### Computed density of states near the Fermi level and substitution energy for silicon-doped crystals

In the following table, 11 silicon-doped crystals are compared by their density of states near the Fermi level and substitution energy, as calculated with PBE in CP2K.

| crystal | crystal structure | defect | DOS within 0.4 eV of the Fermi level (states/eV per atom) | substitution energy (eV) |
|---|---|---|---|---|
| La4BiSb | I4mm | Si-doped, cell of 30 atoms | 1.130 | 1.379 |
| AlIr | P3m1 | Si-doped, −3% biaxial strain in the (0001) plane, cell of 32 atoms | 0.548 | 0.594 |
| Cu3SbSe4 | I-42m | Si-doped, cell of 32 atoms | 0.458 | -0.769 |
| GaIn2Te3 | P-3m1 | Si-doped, cell of 24 atoms | 0.450 | 0.939 |
| Ti2AlC | P6_3/mmc | Si-doped, cell of 32 atoms | 0.388 | -0.404 |
| Ca3Hg3As2P | P3 | Si-doped, cell of 27 atoms | 0.345 | 0.856 |
| Nb2AsP | Imm2 | Si-doped, cell of 36 atoms | 0.339 | 0.735 |
| Li2PtSb | F-43m | Si-doped, cell of 32 atoms | 0.306 | -0.174 |
| Hf3As2S3 | P-62m | Si-doped, cell of 24 atoms | 0.223 | 1.349 |
| AlGaPN | R3m | Si-doped, cell of 28 atoms | 0.176 | 2.177 |
| Al3GaPN3 | P3m1 | Si-doped, cell of 32 atoms | 0.084 | 0.794 |

Among these crystals, Si-doped La4BiSb shows the highest density of states near the Fermi level (1.130 states/eV per atom), while Si-doped Al3GaPN3 shows the lowest (0.084 states/eV per atom). The substitution energy and the density of states near the Fermi level of these crystals show no evident connection. For the 3 crystals that contain antimony, the mean density of states near the Fermi level comes to 0.631 states/eV per atom, whereas the other crystals average 0.319 states/eV per atom.

Defect energies here are for neutral defects, with atoms exchanged with the pure elements.